Results for crystals that contain titanium: formation energy and net spin moment per atom

Listed below are 11 crystals that contain titanium together with their formation energy and net spin moment per atom, as obtained from calculations with PBEsol in VASP 6.6.1. The mean atomic mass is obtained from the formula of each compound and is therefore not an outcome of the calculations.

| crystal | structure | mean atomic mass (u) | formation energy (eV/atom) | net moment per atom (μB) |
|---|---|---|---|---|
| Ti4V4Mn4FeCo3 | I4mm | 53 | −0.3252 | 0.10 |
| Hf2TiTaO8 | Pm | 59 | −3.2425 | 0.08 |
| Cs4Ti2S5 | Cm | 72 | −1.1393 | 0.00 |
| EuTiO3 | cubic perovskite | 50 | −3.2966 | 1.36 |
| HfTiCu3 | P4mm | 83 | −0.1314 | 0.03 |
| Ti2VWO8 | C222 | 38 | −2.6488 | 0.20 |
| LiTi2 | P6_3/mmc | 34 | 0.4258 | 0.39 |
| TiCo2O4 | spinel | 33 | −1.7279 | 0.86 |
| TiTaO4 | Cmmm | 49 | −2.9574 | 0.10 |
| TiCrCuS4 | Ima2 | 42 | −0.9501 | 0.42 |
| TiAu2 | I4/mmm | 147 | −0.4877 | 0.10 |

The largest net spin moment per atom in the table belongs to EuTiO3 (1.36 μB), whereas the smallest net spin moment per atom is found for Cs4Ti2S5 (0.00 μB). Ordering the crystals by net spin moment per atom shows that the mean atomic mass mostly runs the other way. Those with a larger net spin moment per atom usually have a lower mean atomic mass. A counterexample is provided by EuTiO3 and Ti2VWO8. The former has the larger net spin moment per atom, 1.36 μB as opposed to 0.20 μB, but the higher mean atomic mass, 50 u as opposed to 38 u.